The following table presents calculated values of the formation energy and minimum direct gap for 9 crystals that contain magnesium. The calculations were performed in VASP 6.6.1 with LAK. The mean atomic mass requires no calculation. It is obtained from the formula of each crystal.

```
crystal,structure,mean atomic mass (u),formation energy (eV/atom),minimum direct gap (eV)
Mg2HfTiO6,R3,37.1,-3.42,4.3
Mg3As2,P-3m1,44.6,-0.62,2.1
MgZnSeS,P3m1,50.2,-1.23,2.7
MgHf2O5,Cmcm,57.7,-3.70,5.4
MgCdS2,P4/mmm,50.2,-1.19,2.4
MgGeP2,I-42d,39.7,-0.42,2.2
Mg3ZnS4,P4/mmm,33.3,-1.41,2.5
Mg3ZnO4,P4/mmm,25.3,-2.68,4.5
MgCdSeS,Pmm2,61.9,-1.22,2.4
```

The formation energy ranges from -3.70 eV/atom for MgHf2O5 to -0.42 eV/atom for MgGeP2. On the whole, the formation energy is lower where the minimum direct gap is larger. The tendency does not hold for MgZnSeS and Mg3ZnS4. The minimum direct gap is 2.7 eV for MgZnSeS and 2.5 eV for Mg3ZnS4, but the formation energy of MgZnSeS, -1.23 eV/atom, is higher than the -1.41 eV/atom of Mg3ZnS4. A mean formation energy of -3.27 eV/atom is found for the 3 crystals that contain oxygen, compared with -1.01 eV/atom for the rest of the table.